Results for crystals that contain arsenic: minimum direct gaps

The following table covers 14 crystals that contain arsenic. It shows their calculated minimum direct gaps, obtained with r2SCAN+rVV10 in VASP 6.6.1. A different method, PBEsol, was used to relax the structures first. Keep in mind that the mean atomic mass is fixed by the formula. It is not an outcome of the calculations.

| crystal | structure | mean atomic mass (u) | minimum direct gap (eV) |
|---|---|---|---|
| AlGa2InAs4 | Cm | 73 | 0.85 |
| AuAsP2Se7 | C2 | 81 | 0.89 |
| Al3Ga2AsP4 | R3m | 42 | 1.90 |
| BaZnAsF | P4/nmm | 74 | 0.58 |
| ScGa2In3As6 | Cm | 82 | 0.60 |
| NaAs3H2O9 | P-1 | 26 | 3.36 |
| BeSnAs2 | R3m | 69 | 0.52 |
| Al3SbAs2 | Imm2 | 59 | 1.32 |
| Al2In2As3P | Pmm2 | 67 | 1.39 |
| Ga5As3P2 | R3m | 64 | 1.31 |
| Cd2As2O7 | C2/m | 44 | 2.66 |
| In2AsP | R3m | 84 | 0.48 |
| AlIn2Sb2As | Imm2 | 96 | 0.41 |
| AlInAs2 | R3m | 73 | 0.95 |

Most crystals with a higher mean atomic mass have a smaller minimum direct gap. This is a tendency, not a strict rule. AuAsP2Se7 and BeSnAs2 go against this tendency. AuAsP2Se7 has the higher mean atomic mass of the two (81 u and 69 u), but its minimum direct gap of 0.89 eV is larger than that of BeSnAs2, which is 0.52 eV.